## Computed volume per atom, net spin moment per atom and formation energy of selected crystals that contain iodine

This table collects calculated volume per atom, net spin moment per atom and formation energy for 12 crystals that contain iodine. The calculations were carried out in VASP 6.6.1 with PBE+U. The column for mean atomic mass follows from the formula alone and did not need any calculation.

| crystal | volume per atom (Å³) | mean atomic mass (u) | net moment per atom (μB) | formation energy (eV/atom) |
|---|---|---|---|---|
| Eu2I2O (Ibam) | 32.32 | 115 | 2.80 | -2.424 |
| EuICl (Pnma) | 31.47 | 105 | 2.33 | -2.389 |
| Sr4Mn6IO18 (I23) | 13.70 | 38 | 0.45 | -2.034 |
| BaEu3I8 (I4/mmm) | 44.43 | 134 | 1.75 | -1.921 |
| LiCr2IO6 (P-31m) | 10.88 | 33 | 0.00 | -1.641 |
| K2CrI6O18 (P-1) | 16.29 | 44 | 0.07 | -1.156 |
| Rb2CrI6O18 (P-1) | 16.99 | 47 | 0.07 | -1.154 |
| VI3O9 (P6_3) | 15.89 | 44 | 0.15 | -1.151 |
| Rb2MnI6O18 (R-3) | 16.86 | 47 | 0.11 | -1.138 |
| MnTl2I6O18 (R-3) | 16.77 | 56 | 0.11 | -0.983 |
| NaCr2IO6 (I4/mmm) | 12.64 | 35 | 0.00 | -0.975 |
| CrAg2I6O18 (R-3) | 15.40 | 49 | 0.07 | -0.870 |

Broadly speaking, the volume per atom and the net spin moment per atom rise together, though there are some exceptions. Rb2CrI6O18 goes against this. Its volume per atom is larger than that of Sr4Mn6IO18 (16.99 Å³ against 13.70 Å³), yet its net spin moment per atom is smaller (0.07 μB against 0.45 μB). For the 3 crystals that contain europium, the average net spin moment per atom comes to 2.29 μB, against 0.11 μB for the remaining crystals.